The table below gives the shear modulus and elastic constant C13 for 16 crystals of space group R-3m that contain silicon. All numbers come from SevenNet-l3i5 calculations run in SevenNet 0.13.0.

```
crystal     shear modulus (GPa)  C13 (GPa)
Mn2Ni4HgSi                 24.3         44
Mg3ZnSi4N8                120.0         65
Mn2CdNi4Si                 35.2         73
MgMn2Ni4Si                 32.2         78
CoPdSi2Ge2                 14.4         91
Mn2Ni4AuSi                 23.7        101
SiGe5N8                   151.6        103
CoPtSi2Ge2                 18.5        103
CoNiW2Si2                  30.8        120
CoIrSi2Ge2                 18.9        133
CoPtSi4                    29.8        135
Hf5SiN8                    66.8        143
NiIrSi4                    14.7        144
Nb2CoNiSi2                 44.1        145
CoIrSi4                    17.9        157
Zr4SiO10                   53.5        201
```

- Of all crystals in the table, Zr4SiO10 has the highest elastic constant C13, at 201 GPa. Mn2Ni4HgSi has the lowest elastic constant C13, at 44 GPa.
- I could not find a clear trend between the shear modulus and the elastic constant C13 in this table.
- The 4 crystals that contain manganese have a mean elastic constant C13 of 74 GPa. The other crystals have a mean elastic constant C13 of 128 GPa.